We report here the band gap and effective hole mass of 9 crystals that contain phosphorus, as calculated at the revPBE level in GPAW. Structural relaxation had been performed separately, using PBEsol, before the properties were calculated. The column for mean atomic mass requires no calculation, since it is fixed by the formula of each crystal.

| crystal | mean atomic mass (u) | band gap (eV) | hole mass (mₑ) |
|---|---|---|---|
| AlGaSbP (Pmm2) | 62.36 | 0.4 | 0.173 |
| AlGa5As3P3 (Pmm2) | 57.77 | 1.4 | 0.191 |
| Al3Ga2AsP4 (Cm) | 41.92 | 1.6 | 0.280 |
| AlGaSbP (P222_1) | 62.36 | 0.5 | 0.195 |
| Al6Sb2AsP3 (Pm) | 47.77 | 0.8 | 0.283 |
| AlGa10SbP12 (P1) | 50.74 | 0.4 | 0.859 |
| Al3As2P (Imm2) | 43.63 | 1.5 | 0.284 |
| AlPO4 (I-4) | 20.33 | 6.0 | 3.981 |
| B4SbAs2P (P-42m) | 43.23 | 0.9 | 0.245 |

A larger band gap is, on the whole, accompanied by a lower mean atomic mass. AlGa5As3P3 and Al6Sb2AsP3 depart from this pattern: with 1.4 eV against 0.8 eV, AlGa5As3P3 has the larger band gap, yet its mean atomic mass of 57.77 u is higher than the 47.77 u found for Al6Sb2AsP3. Of the crystals in the table, 5 contain antimony. Their mean band gap is 0.6 eV, whereas the remaining crystals average 2.6 eV.